# Elemental crystals: transverse speed of sound, elastic constant C12, shear modulus and elastic constant C44

Each row is one of 11 elemental crystals. The columns give transverse speed of sound, elastic constant C12, shear modulus and elastic constant C44. Every value was calculated with PBE+D3(BJ), using VASP.

```
crystal,structure,transverse speed of sound (km/s),C12 (GPa),shear modulus (GPa),C44 (GPa)
In,I4/mmm,0.78,34.98,4.46,12.9
Se,P3_121,1.88,9.38,19.04,37.4
Te,P3_221,1.90,12.08,24.07,47.7
Te,P3_121,1.91,12.28,24.03,47.5
Sn,diamond,1.93,29.92,20.70,26.3
S,P3_121,2.04,5.03,9.31,11.7
Sb,R-3m,2.11,26.17,30.20,45.3
S,Pm-3m,2.45,68.62,19.40,12.3
As,Pm-3m,2.57,30.14,41.94,25.4
Ge,diamond,2.97,40.73,45.49,55.9
C,diamond,12.21,131.97,528.38,573.7
```

The highest elastic constant C44 belongs to C, at 573.7 GPa. The lowest belongs to S (P3_121), at 11.7 GPa. The trend is positive. A higher elastic constant C44 usually comes with a higher shear modulus. Compare Te (P3_121) with As. The elastic constant C44 of Te (P3_121) is higher, at 47.5 GPa against 25.4 GPa. The shear modulus of Te (P3_121) is lower, at 24.03 GPa against 41.94 GPa. This breaks the trend.